# Calculated surface energy, density of states near the Fermi level and work function for films that contain aluminium

Using VASP at the PBEsol level, we have calculated the surface energy, density of states near the Fermi level and work function of 13 films that contain aluminium, and the table below sets them side by side.

| crystal | crystal structure | film | surface energy (J/m²) | DOS within 0.2 eV of the Fermi level (states/eV per atom) | work function (eV) |
|---|---|---|---|---|---|
| TiAl(110) | P4/mmm | 11.9 Å | 1.810 | 0.91 | 4.138 |
| Al2GaCo3(110) | P4/mmm | 8.0 Å | 2.199 | 0.76 | 4.949 |
| Hf4Al2CN(11-20) | P-3m1 | 4.8 Å | 2.379 | 0.71 | 3.663 |
| AlNi2Cu(110) | Pmm2 | 4.2 Å | 1.689 | 0.71 | 4.880 |
| Mn2AlB2(100) | Cmmm | 10.1 Å | 3.562 | 0.59 | 4.609 |
| Al5FeCu4(010) | C2/m | 4.0 Å | 1.567 | 0.58 | 4.590 |
| Al5NiCuPt2(11-20) | P3m1 | 8.1 Å | 1.454 | 0.52 | 4.592 |
| Al2NiPt(110) | P4/mmm | 6.3 Å | 1.475 | 0.47 | 4.798 |
| Al2CuAg(110) | P4mm | 9.9 Å | 1.228 | 0.44 | 4.430 |
| Al3Ir(010) | C2/m | 7.3 Å | 1.710 | 0.43 | 4.464 |
| AlCuAg2(100) | I-4m2 | 3.8 Å | 1.263 | 0.43 | 4.422 |
| Al5Cu4Ag(010) | Cm | 6.1 Å | 1.349 | 0.32 | 4.709 |
| AlAgAu(11-20) | R3m | 5.9 Å | 1.096 | 0.30 | 4.363 |

We can see a general tendency here: where the density of states near the Fermi level is higher, the surface energy is mostly higher as well. The tendency does not hold for Al5NiCuPt2(11-20) and Al3Ir(010). With a higher density of states near the Fermi level (0.52 states/eV per atom against 0.43 states/eV per atom), Al5NiCuPt2(11-20) still has a lower surface energy (1.454 J/m² against 1.710 J/m²).

The crystals TiAl(110) and Mn2AlB2(100) also go against the tendency. With 0.91 states/eV per atom against 0.59 states/eV per atom, TiAl(110) has the higher density of states near the Fermi level of the two, but its surface energy (1.810 J/m²) is lower than the 3.562 J/m² of Mn2AlB2(100). For the 4 crystals that contain silver, the mean surface energy is 1.234 J/m², and for all the others it is 1.983 J/m².